Using the unnamed code with PBEsol, the maximum atomic spin moment, outward shift of the neighbours and maximum shift of a host atom were computed for 7 point defects in crystals that contain tin. The table below summarises the results.

```
crystal     crystal structure                                                               defect  max. spin moment of an atom (μB)  mean outward shift of neighbours (Å)  max. shift of a host atom (Å)
Fe3Sn                   Fm-3m                                         Sn vacancy, cell of 31 atoms                               2.7                                −0.493                          0.882
Co2AuSn                  Pmmm  Sn vacancy, +1% biaxial strain in the (100) plane, cell of 31 atoms                               1.4                                −0.168                          0.270
Hf2SiSnO8               I-4m2                                         Sn vacancy, cell of 47 atoms                               0.7                                −0.041                          0.211
CoRu2Sn               Heusler                                  Sn-on-Co antisite, cell of 32 atoms                               1.9                                 0.027                          0.048
SnO2                     Pbcn                                         Sn vacancy, cell of 47 atoms                               0.5                                 0.042                          0.242
Si2Ge3SnN8                R3m                                         Ge vacancy, cell of 27 atoms                               0.5                                 0.143                          0.279
ZrHf2Sn3N8                 P1                           Sn vacancy (site 3 of 3), cell of 27 atoms                               0.6                                 0.408                          0.894
```

The maximum atomic spin moment and the outward shift of the neighbours generally moved in opposite directions: a larger maximum atomic spin moment mostly went with a smaller outward shift of the neighbours. One exception was the Sn vacancy in ZrHf2Sn3N8, whose maximum atomic spin moment of 0.6 μB was larger than the 0.5 μB of the Sn vacancy in SnO2, while its outward shift of the neighbours, 0.408 Å, was larger than that of the Sn vacancy in SnO2, 0.042 Å. The largest outward shift of the neighbours in the table was that of the Sn vacancy in ZrHf2Sn3N8 (0.408 Å), and the smallest was that of the Sn vacancy in Fe3Sn (−0.493 Å).